The Poisson's ratio and elastic constant C12 of 18 crystals of four elements are given below. Each value is a calculated result. The calculations used SevenNet-0 in SevenNet.

| crystal | structure | Poisson's ratio | C12 (GPa) |
|---|---|---|---|
| ZrVCN | R3m | 0.383 | 212.11 |
| CrW2MoN4 | P-3m1 | 0.416 | 374.62 |
| Hf2SiSnO8 | I-4m2 | 0.357 | 119.71 |
| TaMnAlPt | F-43m | 0.430 | 183.21 |
| ScAlBi2O6 | P-6m2 | 0.379 | 141.55 |
| Al2Ga5Sb4As3 | R3m | 0.319 | 34.23 |
| GaIn2As2P | P3m1 | 0.311 | 35.28 |
| Li2HfWO6 | R3 | 0.244 | 53.15 |
| AlGa4SbAs4 | R3m | 0.314 | 38.02 |
| Ba2ZrTaO6 | P4/mmm | 0.289 | 89.44 |
| HfCoNiSi2 | I-4m2 | 0.383 | 147.87 |
| TaAlCoIr | P4mm | 0.431 | 268.35 |
| NaAuC2N2 | R-3 | 0.339 | 11.68 |
| Zn2AlGa3O8 | R-3m | 0.320 | 126.47 |
| HfVMnOs | F-43m | 0.437 | 151.66 |
| CrWMo2N4 | P-3m1 | 0.377 | 292.73 |
| Al2CoPtRu2 | P4mm | 0.399 | 179.28 |
| Zn2GeSnAs4 | I-4 | 0.369 | 44.96 |

The highest Poisson's ratio belongs to HfVMnOs, with 0.437. The lowest belongs to Li2HfWO6, with 0.244. Crystals with a higher Poisson's ratio mostly have a higher elastic constant C12 as well. This is a tendency, not a strict rule. An exception: NaAuC2N2 has a Poisson's ratio of 0.339, above the 0.244 of Li2HfWO6. Its elastic constant C12, 11.68 GPa, is lower than the 53.15 GPa of Li2HfWO6. HfVMnOs and CrWMo2N4 likewise go against the tendency. The Poisson's ratio of HfVMnOs (0.437) is higher than that of CrWMo2N4 (0.377). Even so, the elastic constant C12 of HfVMnOs (151.66 GPa) is lower than that of CrWMo2N4 (292.73 GPa). A similar Poisson's ratio does not mean a similar elastic constant C12. ScAlBi2O6 and CrWMo2N4 show this. Their Poisson's ratios are 0.379 and 0.377, their elastic constants C12 141.55 GPa and 292.73 GPa. Split the table by whether the crystals contain oxygen. The 5 that do have a mean Poisson's ratio of 0.318. The rest have 0.378.